We calculated the maximum atomic spin moment, surface energy and work function of 11 films with (0001) faces using PBEsol as implemented in VASP, and the results are collected in the following table.

```
crystal         crystal structure    film  max. spin moment of an atom (μB)  surface energy (J/m²)  work function (eV)
MgNi4S6(0001)                 R-3   5.3 Å                             0.489                    1.0               4.849
Co3Mo(0001)              P6_3/mmc   6.0 Å                             0.761                    3.0               5.099
VGe2(0001)                 P6_222   6.6 Å                             1.199                    1.8               4.349
Fe3Mo(0001)              P6_3/mmc   4.0 Å                             0.299                    3.0               4.993
Co3W(0001)               P6_3/mmc   6.1 Å                             0.716                    3.2               5.188
Co2Ru(0001)             CdI2 type   6.1 Å                             1.226                    2.7               5.035
EuCd2As2(0001)              P-3m1  14.2 Å                             6.593                    0.5               3.361
Co(0001)                      hcp  15.9 Å                             1.694                    2.5               5.112
Pr2O3(0001)                 P-3m1   5.9 Å                             1.882                    0.8               3.209
Sr3MnN3(0001)              P6_3/m  10.4 Å                             1.167                    0.6               2.598
MnFe2(0001)                 P-3m1   4.8 Å                             2.679                    2.9               4.327
```

The surface energy ranges from 0.5 J/m² for EuCd2As2(0001) to 3.2 J/m² for Co3W(0001). Across the table, the work function generally follows the surface energy: where the surface energy is higher, the work function is usually larger too.

This trend does not hold for every pair, however. Of Fe3Mo(0001) and Co(0001), Fe3Mo(0001) has the higher surface energy (3.0 J/m² against 2.5 J/m²), yet its work function (4.993 eV) is smaller than that of Co(0001) (5.112 eV). A mean surface energy of 2.9 J/m² is found for the 4 crystals that contain cobalt, against 1.5 J/m² for the remaining crystals.